Elastic constant C44, maximum zone-centre phonon frequency without LO shift and minimum optical phonon frequency, calculated for crystals of two elements

The table gives elastic constant C44, maximum zone-centre phonon frequency without LO shift and minimum optical phonon frequency for 9 crystals of two elements, calculated with revPBE in SIESTA 5.4.2.

```
crystal             C44 (GPa)  max. phonon at Γ, no LO shift (cm⁻¹)  min. optical phonon at Γ (cm⁻¹)
SiC (P6_3mc)           163.87                                 902.4                           193.62
Ge3C (P-4m2)            72.25                                 534.2                           103.79
Mg4N (Pm-3m)            51.42                                 406.1                           214.25
Li3Au (Fm-3m)           27.74                                 389.7                           171.18
Li3Hg (Fm-3m)           28.38                                 383.6                           174.48
AlAs (wurtzite)         32.29                                 348.5                            74.01
Li3Cd (Fm-3m)           18.64                                 344.4                           156.50
NiSi2 (fluorite)        67.96                                 312.6                           303.54
NbIr3 (Cu3Au type)     242.65                                 161.6                           131.58
```

Of all entries, NbIr3 has the highest elastic constant C44 (242.65 GPa) and Li3Cd the lowest (18.64 GPa). No clear link between maximum zone-centre phonon frequency without LO shift and elastic constant C44 appears here.